## Computed density and mean nearest-neighbour distance for a set of crystals of four elements

Calculations with SevenNet-0+D3(BJ) in SevenNet 0.13.0 gave the density and mean nearest-neighbour distance of 12 crystals of four elements, which the table reports. The mean atomic mass follows from the chemical formula and is not a result of the calculations.

```
crystal      structure  mean atomic mass (u)  density (g/cm³)  mean nearest-neighbour distance (Å)
NbAlPb2O6        Fm-3m                 63.03              8.5                                2.111
La2LuTaO7         Cmmm                 67.79              7.8                                2.147
NaTi2BiO6        Fm-3m                 42.37              6.1                                2.092
LiAgAu2Br8         P-1                 95.67              6.1                                2.525
NaBiAsBr           R3m                 96.70              5.8                                2.803
ScGaCu2O4        P-3m1                 38.22              5.3                                1.895
Cs2InAgF6        Fm-3m                 60.25              5.2                                2.374
Sr4Zr3TiO12      Im-3m                 43.20              5.1                                2.204
ScZnGaO4           R3m                 34.87              5.1                                1.977
Sc2ZrGeO7       Cmc2_1                 33.25              4.7                                1.951
Cs2InAgCl6       Fm-3m                 70.12              4.0                                2.801
Ca6SiGeO2         Imm2                 37.32              3.0                                2.508
```

Across the table, the mean nearest-neighbour distance mostly increases with the mean atomic mass. Compared with Ca6SiGeO2, NbAlPb2O6 has a higher mean atomic mass (63.03 u against 37.32 u) but a mean nearest-neighbour distance that is smaller (2.111 Å against 2.508 Å). This pair runs against the tendency.